I used UPET 0.3.1 with PET-OMat-S to calculate the minimum optical phonon frequency, shear modulus, formation energy and maximum zone-centre phonon frequency without LO shift of the 9 crystals that contain molybdenum in this table.

| crystal | min. optical phonon at Γ (cm⁻¹) | shear modulus (GPa) | formation energy (eV/atom) | max. phonon at Γ, no LO shift (cm⁻¹) |
|---|---|---|---|---|
| NbV4MoC6 (P-6m2) | 72 | 153.5 | -0.194 | 722.15 |
| FeMoSi2 (P2_1) | 139 | 94.1 | -0.339 | 439.21 |
| WMoSb2 (P-6m2) | 140 | 73.6 | 0.500 | 230.40 |
| HfFe2MoSb2 (R3m) | 115 | 70.2 | -0.249 | 307.29 |
| TiMo2 (P2_1/m) | 126 | 61.7 | -0.077 | 235.59 |
| RuMoSiGe (Pmm2) | 50 | 61.0 | -0.181 | 329.77 |
| Zr4Fe3Mo5 (C2/m) | 81 | 44.9 | -0.123 | 302.55 |
| NbMoSi2 (R-3m) | 60 | 39.7 | 0.003 | 351.09 |
| ZrMoSiC (R3m) | 150 | 29.7 | -0.385 | 602.58 |

WMoSb2 has the highest formation energy in the table, 0.500 eV/atom, and ZrMoSiC has the lowest formation energy, -0.385 eV/atom. As a rule in this table, a higher maximum zone-centre phonon frequency without LO shift goes together with a lower formation energy. An exception is NbV4MoC6: its maximum zone-centre phonon frequency without LO shift is higher than that of FeMoSi2 (722.15 cm⁻¹ against 439.21 cm⁻¹), yet its formation energy is higher (-0.194 eV/atom against -0.339 eV/atom).

Some of these crystals exist only on paper, and calculations of this kind cannot show which of them can be made.